## Table of formation energy, maximum zone-centre phonon frequency without LO shift and volume per atom, crystals that contain titanium

Below are 12 crystals that contain titanium with their formation energy, maximum zone-centre phonon frequency without LO shift and volume per atom. Each value was computed in the unnamed code at the PBE level.

\begin{tabular}{lrrr}
\hline
crystal & formation energy (eV/atom) & max. phonon at Γ, no LO shift (cm⁻¹) & volume per atom (Å³) \\
\hline
TiWO5 (Pmn2\_1) & -2.457 & 956 & 13.538 \\
Mg2ZrTiO6 (I4/m) & -2.717 & 866 & 11.640 \\
CaTi2PbTeO5 (Amm2) & -2.309 & 793 & 17.616 \\
SrTi2SnO6 (I-42m) & -2.666 & 773 & 12.197 \\
Hf3Ti2N5 (C2/m) & -1.662 & 567 & 10.998 \\
BaTiO3 (R3m) & -3.105 & 541 & 13.385 \\
Ti2MnIr (P4/mmm) & -0.691 & 380 & 14.046 \\
TiAl2 (Cmmm) & -0.432 & 347 & 15.963 \\
HfTiSi (P6\_3/mmc) & -0.550 & 337 & 16.784 \\
Ti2NiIrGe2 (Pmn2\_1) & -0.680 & 294 & 14.858 \\
ZrTi3Se8 (Cmmm) & -1.029 & 289 & 23.989 \\
HfTiSe4 (P-4m2) & -0.873 & 227 & 22.809 \\
\hline
\end{tabular}

In most cases, where the formation energy is higher, the maximum zone-centre phonon frequency without LO shift is lower. Not all pairs follow the trend. TiAl2 has a higher formation energy than HfTiSe4 (-0.432 eV/atom vs. -0.873 eV/atom). Its maximum zone-centre phonon frequency without LO shift is higher, though: 347 cm⁻¹ vs. 227 cm⁻¹.

The maximum zone-centre phonon frequency without LO shift is highest for TiWO5 and lowest for HfTiSe4. The two values are 956 cm⁻¹ and 227 cm⁻¹. Split the table by whether the crystals contain oxygen. The 5 that do have a mean maximum zone-centre phonon frequency without LO shift of 786 cm⁻¹. The others have 349 cm⁻¹.

PBE tends to overestimate volumes slightly. As a result, densities are slightly underestimated.